This table gives density of states near the Fermi level and Fermi velocity for 6 crystals of the Cu3Au type. The values are not measured. They were calculated with LAK, using VASP 6.6.1. The structures used here are not relaxed with the same method. They were relaxed earlier with PBEsol. The mean atomic mass follows from the chemical formula alone, so it is not a calculated result.

```
crystal  mean atomic mass (u)  DOS within 0.2 eV of the Fermi level (states/eV per atom)  mean Fermi velocity (×10⁵ m/s)
VRh3                       90                                                        0.5                           5.237
ScGa3                      64                                                        0.4                           7.193
MnNi3                      58                                                        0.4                           4.977
Cu3Au                      97                                                        0.3                           9.051
Cd3Au                     134                                                        0.3                          14.425
Zn3Au                      98                                                        0.2                          14.160
```

The highest density of states near the Fermi level in the table belongs to VRh3 (0.5 states/eV per atom), and the lowest to Zn3Au (0.2 states/eV per atom). When the crystals are compared by Fermi velocity, those with a higher Fermi velocity mostly have a lower density of states near the Fermi level. The tendency does not hold for VRh3 and MnNi3. For VRh3, the Fermi velocity is 5.237 ×10⁵ m/s and the density of states near the Fermi level is 0.5 states/eV per atom. For MnNi3, they are 4.977 ×10⁵ m/s and 0.4 states/eV per atom. So VRh3 has the higher Fermi velocity but the higher density of states near the Fermi level.